What follows are the calculated change in volume per atom and maximum atomic spin moment of 8 point defects in crystals that contain selenium. The method was rVV10, and the program was the unnamed code.

```
crystal,crystal structure,defect,change in volume (%),max. spin moment of an atom (μB)
SiSe2,Ibam,"Sb-doped, cell of 48 atoms",1.3,0.18
MoSe2,P6_3/mmc,12.5% Ca,3.6,0.42
InSe,R3m,"Ta-doped, cell of 28 atoms",-0.4,0.90
VSe2,CdI2 type,"Sb-doped, cell of 27 atoms",0.5,1.09
V2Mo2Te7Se,P3m1,16.7% Fe,-0.5,1.46
PtSe2,CdI2 type,"Re-doped, cell of 27 atoms",0.7,1.53
GeSe,Pnma,6.25% Nb,-1.0,1.69
TiSe2,CdI2 type,"Mn-doped, cell of 27 atoms",-0.4,2.84
```

Of all the crystals here, MoSe2 with 12.5% Ca has the largest change in volume per atom, at 3.6 %. GeSe with 6.25% Nb has the smallest, at -1.0 %. Look down the table, and a pattern appears. A larger change in volume per atom generally goes with a smaller maximum atomic spin moment. Compare Re-doped PtSe2 with Ta-doped InSe. The change in volume per atom is 0.7 % for Re-doped PtSe2 and -0.4 % for Ta-doped InSe. The maximum atomic spin moment is 1.53 μB for Re-doped PtSe2 and 0.90 μB for Ta-doped InSe. So Re-doped PtSe2 has the larger change in volume per atom but the larger maximum atomic spin moment.